# Single layers: ionisation energy and effective electron mass

I calculated the ionisation energy and effective electron mass for 7 single layers with LDA, using GPAW, and put the results in the table below. Before these calculations, the structures had been relaxed with PBEsol, which is another method.

\begin{tabular}{lrr}
\hline
crystal & ionisation energy (eV) & electron mass (mₑ) \\
\hline
PbSe & 4.602 & 0.113 \\
GeSnSb4S8 & 5.590 & 0.153 \\
GeSnSb4Se8 & 5.157 & 0.115 \\
GeSnSb4Te8 & 4.688 & 0.100 \\
As2Se2S & 5.304 & 0.775 \\
As2S3 & 5.724 & 0.865 \\
GaIn3Se3S & 6.039 & 0.180 \\
\hline
\end{tabular}

- At the top end for ionisation energy is GaIn3Se3S with 6.039 eV. At the bottom is PbSe with 4.602 eV.
- Broadly, the crystals with a higher ionisation energy are the ones with a larger effective electron mass, though there are exceptions.
- GeSnSb4S8 and As2Se2S go against it. The ionisation energy of GeSnSb4S8 is higher than that of As2Se2S (5.590 eV and 5.304 eV), but the effective electron mass of GeSnSb4S8 is smaller: 0.153 mₑ compared with 0.775 mₑ.
- The 4 crystals that contain sulfur have a mean ionisation energy of 5.664 eV. The rest come to 4.816 eV.